### Band gaps of crystals that contain indium

For 13 crystals that contain indium I have put together the band gaps below. None of these numbers are measured. They come from HSE06 calculations run in the unnamed code. For the crystal structures, a relaxation with another method, r2SCAN, was done first. The mean atomic mass is not a result of the calculations. It follows directly from the formula.

| crystal | structure | mean atomic mass (u) | band gap (eV) |
|---|---|---|---|
| ScIn2Cu3O6 | C2/m | 46.8 | 2.41 |
| Sc3GaInN5 | R3m | 38.9 | 2.22 |
| Ti2In5 | P4/mbm | 95.7 | 0.00 |
| In4NiPd | P4/mmm | 104.1 | 0.00 |
| Ti3In3Ir2 | P-62m | 109.1 | 0.00 |
| GaIn2As3 | I-4m2 | 87.4 | 0.50 |
| GaIn5N6 | P31m | 60.7 | 0.97 |
| InNiAu2 | P4/mmm | 141.9 | 0.00 |
| In7As6P | R3m | 91.7 | 0.47 |
| Sc3InN4 | Pmm2 | 38.2 | 2.44 |
| In4CdSb4S | R3m | 109.1 | 0.26 |
| In2B3As2P3 | R3m | 50.5 | 0.00 |
| In2Cu2Au | P3m1 | 110.7 | 0.00 |

The band gap and the mean atomic mass mostly move in opposite directions here, with a larger band gap usually meaning a lower mean atomic mass. The tendency does not hold for In4CdSb4S and In2B3As2P3. Although In4CdSb4S has a larger band gap (0.26 eV against 0.00 eV), its mean atomic mass (109.1 u) is higher than that of In2B3As2P3 (50.5 u). Among the 3 crystals that contain scandium, the band gap averages 2.36 eV, while the other crystals average 0.22 eV. Calculations of this sort don't establish that each crystal can be made, and some of them exist only on paper.